# Table of calculated maximum shift of a host atom and defect formation energy for point defects in crystals that contain tungsten

The following table contains 10 point defects in crystals that contain tungsten. For each, the maximum shift of a host atom and defect formation energy were computed with PET-OMAD-S in UPET.

| crystal | crystal structure | defect | max. shift of a host atom (Å) | defect formation energy (eV) |
|---|---|---|---|---|
| WB | Cmcm | C interstitial, cell of 29 atoms | 0.542 | 4.006 |
| NbW4 | I4/mmm | W vacancy (next to 8 W), cell of 24 atoms | 0.032 | 3.880 |
| WMoSi4 | Cmmm | Mo vacancy, cell of 35 atoms | 0.052 | 3.829 |
| WP | Pnma | P vacancy, cell of 31 atoms | 0.076 | 3.340 |
| WMoAs2P2 | Cm | As-on-W antisite, cell of 36 atoms | 0.185 | 2.640 |
| Ti2TaWN2 | P4mm | N vacancy (next to 4 Ta, 1 Ti and 1 W), cell of 23 atoms | 0.351 | 2.539 |
| W2MoSi4Ge2 | Cm | Mo-on-Ge antisite (next to 3 Ge, 3 Mo, 2 Si and 2 W), cell of 27 atoms | 0.048 | 2.035 |
| TiNbAl12W2 | I4/mmm | Al vacancy (next to 8 Al, 1 Nb, 1 Ti and 2 W), cell of 31 atoms | 0.130 | 1.649 |
| TaW2N3 | P-6m2 | N vacancy (next to 6 W), cell of 23 atoms | 0.045 | 0.632 |
| WSnO4 | I4_1md | Sn vacancy, cell of 23 atoms | 0.175 | 0.188 |

Sorting the crystals by defect formation energy does not bring out any consistent trend in the maximum shift of a host atom. Of the crystals in the table, the C interstitial in WB has the highest defect formation energy at 4.006 eV, and the Sn vacancy in WSnO4 the lowest at 0.188 eV.